Below, the density of states near the Fermi level and lattice parameter a are listed for 7 crystals of space group P-3m1 that contain silicon. These values were obtained from calculations with r2SCAN in the unnamed plane-wave code. The column with the mean atomic mass is given by the formula alone and is not a calculated result.

```
crystal    mean atomic mass (u)  DOS within 0.2 eV of the Fermi level (states/eV per atom)   a (Å)
SrAl2Si2                   39.6                                                       0.09  4.1903
CaAl2Si2                   30.0                                                       0.09  4.1392
YNbBe2Si2                  42.7                                                       0.20  3.7322
Rh3Si2                     73.0                                                       0.23  3.9672
Co2PdSi6                   43.6                                                       0.23  3.7731
LaAlSi2                    55.5                                                       0.29  4.1712
Co2RuSi6                   43.0                                                       0.32  3.7720
```

A mean density of states near the Fermi level of 0.16 states/eV per atom is found for the 3 crystals that contain aluminium, compared with 0.24 states/eV per atom for the rest. Where the density of states near the Fermi level is higher, the mean atomic mass is mostly higher too. An exception is seen with Co2RuSi6 and Rh3Si2: Co2RuSi6 has the higher density of states near the Fermi level (0.32 states/eV per atom against 0.23 states/eV per atom), yet its mean atomic mass (43.0 u) is lower than that of Rh3Si2 (73.0 u).